### Crystals of three elements: Debye temperature and maximum zone-centre phonon frequency without LO shift

We run MACE with MACE-MPA-0 on 13 crystals of three elements and report their calculated Debye temperature and maximum zone-centre phonon frequency without LO shift in the table.

| crystal | elastic Debye temperature (K) | max. phonon at Γ, no LO shift (cm⁻¹) |
|---|---|---|
| Ga3In5Ir4 (P-43m) | 120.1 | 182.2 |
| Si4Ge3Sn3 (Imm2) | 255.0 | 355.7 |
| MgCd6O7 (C2/m) | 356.4 | 445.4 |
| MnAl2Mo3 (P4mm) | 424.7 | 312.6 |
| Ta2Nb4C3 (Cm) | 431.3 | 593.4 |
| SrCu7O12 (Im-3) | 467.4 | 501.9 |
| InAlN2 (P3m1) | 489.0 | 706.3 |
| TaNb5N6 (P-6) | 501.2 | 581.7 |
| FeCoNi2 (Pmmm) | 509.0 | 257.6 |
| Al6Co5Rh (P4/mmm) | 602.3 | 373.9 |
| Si3Ge3N8 (C2) | 758.1 | 890.0 |
| CrMoC2 (P-3m1) | 798.7 | 654.3 |
| TaVB4 (Pmma) | 835.7 | 914.1 |

Where the Debye temperature is higher, the maximum zone-centre phonon frequency without LO shift is usually higher too. An exception is FeCoNi2, whose Debye temperature of 509.0 K is higher than that of MgCd6O7 (356.4 K), while its maximum zone-centre phonon frequency without LO shift, 257.6 cm⁻¹, is lower than that of MgCd6O7, 445.4 cm⁻¹.